### Results for silicon-doped crystals that contain bismuth: distance to the site's neighbours, substitution energy and change in volume per atom

The table below lists the distance to the site's neighbours, substitution energy and change in volume per atom of 11 silicon-doped crystals that contain bismuth, which I calculated with PBEsol in VASP.

| crystal | crystal structure | defect | mean distance to neighbours (Å) | substitution energy (eV) | change in volume (%) |
|---|---|---|---|---|---|
| TaBiSN2 | P-6m2 | Si-doped, cell of 30 atoms | 1.7346 | -3.018 | -1.7 |
| ScRuBi2O6 | R3 | Si-doped, cell of 30 atoms | 1.8564 | -2.128 | -3.0 |
| Nb6BiSb | Pm-3 | Si-doped, cell of 32 atoms | 2.8638 | -0.118 | -1.1 |
| B3BiSbAs | P3m1 | Si-doped, cell of 24 atoms | 2.1048 | 0.060 | -0.7 |
| LuNiBi | I-4m2 | Si-doped, −1% biaxial strain in the (001) plane, cell of 24 atoms | 2.5950 | 0.063 | -1.0 |
| PtBiSb | R3 | Si-doped, cell of 24 atoms | 2.5373 | 0.348 | -1.6 |
| CuBi | NiAs type | Si-doped, cell of 32 atoms | 2.5403 | 0.407 | -2.0 |
| AlFeBi2O6 | R3 | Si-doped, cell of 40 atoms | 1.8188 | 0.589 | -0.6 |
| AlInBi2 | P-4m2 | Si-doped, cell of 32 atoms | 2.7313 | 0.743 | 0.2 |
| Ga2InBi2Sb | P3m1 | Si-doped, cell of 24 atoms | 2.7401 | 0.927 | 0.5 |
| Ca4BiAs | I4mm | Si-doped, cell of 30 atoms | 3.1509 | 1.703 | -0.1 |

- I find the highest substitution energy for Si-doped Ca4BiAs, at 1.703 eV, and the lowest for Si-doped TaBiSN2, at -3.018 eV.
- Broadly, I see change in volume per atom and substitution energy rising and falling together here, in the sense that a larger change in volume per atom tends to come with a higher substitution energy.
- Not every pair fits. For Si-doped Nb6BiSb and Si-doped CuBi the change in volume per atom is -1.1 % and -2.0 %, the substitution energy -0.118 eV and 0.407 eV, so Si-doped Nb6BiSb has the lower substitution energy in spite of its larger change in volume per atom.

The defects are neutral, and their energies are for atoms exchanged with the pure elements.